### Crystals with the rutile structure: calculated lattice parameter a and band gap

The table below lists the lattice parameter a and band gap of 7 crystals with the rutile structure. I calculated all values with PBEsol in the unnamed code.

```
crystal  a (Å)  band gap (eV)
RuO2     4.466           0.00
IrO2     4.472           0.00
SnO2     4.769           0.92
Ti2N     4.903           0.00
IrS2     5.296           0.00
SiS2     5.558           0.00
SiSe2    5.911           0.00
```

There is no clear tendency linking the band gaps and the lattice parameters a of these crystals. The 3 crystals that contain oxygen have a mean lattice parameter a of 4.569 Å, the others one of 5.417 Å. I find the largest lattice parameter a for SiSe2, 5.911 Å, and the smallest for RuO2, 4.466 Å.